Below are calculated density and mean nearest-neighbour distance for 8 crystals that contain germanium. The calculations used PET-MAD-S 1.6+D3(BJ) and ran in UPET 0.3.1. Unlike the other values, the mean atomic mass is fixed by the formula alone.

| crystal | density (g/cm³) | mean atomic mass (u) | mean nearest-neighbour distance (Å) |
|---|---|---|---|
| GePbAsP (R3m) | 5.4 | 96.43 | 2.44 |
| HfSi3Ge2N8 (Pm) | 5.2 | 37.15 | 1.77 |
| Na2GeO3 (Cmc2_1) | 3.4 | 27.77 | 1.91 |
| GeC (P3m1) | 6.0 | 42.32 | 1.97 |
| Si3GeC4 (P3m1) | 4.0 | 25.62 | 1.89 |
| GeSeS (P3m1) | 4.8 | 61.22 | 2.47 |
| ZnCdGeS4 (Imma) | 4.5 | 54.09 | 2.42 |
| Cs2GeCl6 (Fm-3m) | 3.5 | 61.24 | 2.60 |

At the top for mean nearest-neighbour distance stands Cs2GeCl6, with 2.60 Å. At the bottom stands HfSi3Ge2N8, with 1.77 Å. Sort the crystals by mean atomic mass, and the mean nearest-neighbour distance mostly climbs along with it. GePbAsP and GeSeS go against the trend. The mean atomic mass is 96.43 u for GePbAsP and 61.22 u for GeSeS. But the mean nearest-neighbour distance is 2.44 Å for GePbAsP and 2.47 Å for GeSeS, so it is smaller for GePbAsP.